Formation energy, longitudinal speed of sound and elastic constant C13 for a set of crystals of space group P6/mmm that contain nickel

This table gives calculated values of formation energy, longitudinal speed of sound and elastic constant C13 for 7 crystals of space group P6/mmm that contain nickel. The calculations were done with MACE-MPA-0 in MACE 0.3.16.

| crystal | formation energy (eV/atom) | longitudinal speed of sound (km/s) | C13 (GPa) |
|---|---|---|---|
| ZrNi6Si6 | -0.58 | 7.14 | 88 |
| LaNi3B2 | -0.37 | 6.13 | 140 |
| In2Ni3Sn | -0.22 | 4.56 | 50 |
| In2Ni3Sb | -0.17 | 4.39 | 61 |
| In2Ni3Ag | 0.03 | 4.12 | 56 |
| In2Ni3Au | -0.05 | 4.01 | 60 |
| ThNi2 | -0.43 | 3.42 | 86 |

The formation energy ranges from -0.58 eV/atom for ZrNi6Si6 up to 0.03 eV/atom for In2Ni3Ag. In most cases, a crystal whose formation energy is higher has a lower elastic constant C13. Not every pair follows this. The elastic constant C13 of In2Ni3Au (60 GPa) is higher than that of In2Ni3Sn (50 GPa), even though In2Ni3Au has a higher formation energy, -0.05 eV/atom against -0.22 eV/atom. If we pick out the 4 crystals that contain indium, their average formation energy is -0.10 eV/atom. For the others, it is -0.46 eV/atom.